Table: lattice parameter a and density for crystals of space group I4/mmm that contain germanium

Here are the calculated lattice parameter a and density for 8 crystals of space group I4/mmm that contain germanium, obtained with vdW-DF-C09 in SIESTA.

<table>
<tr><th>crystal</th><th>a (Å)</th><th>density (g/cm³)</th></tr>
<tr><td>LaCo2Ge2</td><td>4.037</td><td>8.0</td></tr>
<tr><td>LaNi2Ge2</td><td>4.173</td><td>7.8</td></tr>
<tr><td>Ge5Te4S</td><td>4.177</td><td>5.9</td></tr>
<tr><td>HgGe4S5</td><td>3.814</td><td>5.4</td></tr>
<tr><td>Ge4PbS5</td><td>3.931</td><td>5.1</td></tr>
<tr><td>CdGe4S5</td><td>3.826</td><td>4.7</td></tr>
<tr><td>ZnGe4S5</td><td>3.794</td><td>4.5</td></tr>
<tr><td>CaGe4S5</td><td>3.864</td><td>4.0</td></tr>
</table>

The lattice parameter a is largest for Ge5Te4S (4.177 Å) and smallest for ZnGe4S5 (3.794 Å). On the whole, the density is higher where the lattice parameter a is larger.

Not every pair follows the tendency. Ge5Te4S has a larger lattice parameter a than LaCo2Ge2 (4.177 Å against 4.037 Å), yet its density of 5.9 g/cm³ is lower than the 8.0 g/cm³ of LaCo2Ge2. Down one group, with the rest of the formula fixed, the lattice parameter a has no consistent direction: ZnGe4S5 3.794 Å, CdGe4S5 3.826 Å, HgGe4S5 3.814 Å. With lattice parameters a of 4.173 Å and 4.177 Å, LaNi2Ge2 and Ge5Te4S are close in lattice parameter a, yet their densities of 7.8 g/cm³ and 5.9 g/cm³ are not.